### Calculated minimum optical phonon frequency, mean nearest-neighbour distance, density and effective hole mass of crystals of space group R-3m

The table below lists the minimum optical phonon frequency, mean nearest-neighbour distance, density and effective hole mass of 9 crystals of space group R-3m. All values were calculated with PBEsol in VASP.

| crystal | min. optical phonon at Γ (cm⁻¹) | mean nearest-neighbour distance (Å) | density (g/cm³) | hole mass (mₑ) |
|---|---|---|---|---|
| BaMgS2 | 110.20 | 2.81 | 3.9 | 0.4 |
| MgHgO2 | 128.61 | 2.02 | 8.0 | 1.3 |
| SrP2C | 98.28 | 2.00 | 2.2 | 0.2 |
| NaYbSe2 | 109.85 | 2.85 | 6.1 | 0.4 |
| B6P | 324.16 | 1.76 | 2.6 | 0.7 |
| Ba2SbCl | 72.25 | 3.37 | 4.7 | 0.6 |
| YSc2In2N5 | 80.36 | 2.30 | 6.4 | 0.4 |
| CaZnTe2 | 65.72 | 2.94 | 5.5 | 0.3 |
| Ba2PI | 57.71 | 3.28 | 4.6 | 1.2 |

Crystals with a higher minimum optical phonon frequency generally had a smaller mean nearest-neighbour distance. This did not hold for BaMgS2 and SrP2C. The minimum optical phonon frequency of BaMgS2, 110.20 cm⁻¹, exceeded that of SrP2C, 98.28 cm⁻¹, but the mean nearest-neighbour distance of BaMgS2 was larger, at 2.81 Å against 2.00 Å. Among these crystals, Ba2PI had the lowest minimum optical phonon frequency (57.71 cm⁻¹) and B6P the highest (324.16 cm⁻¹).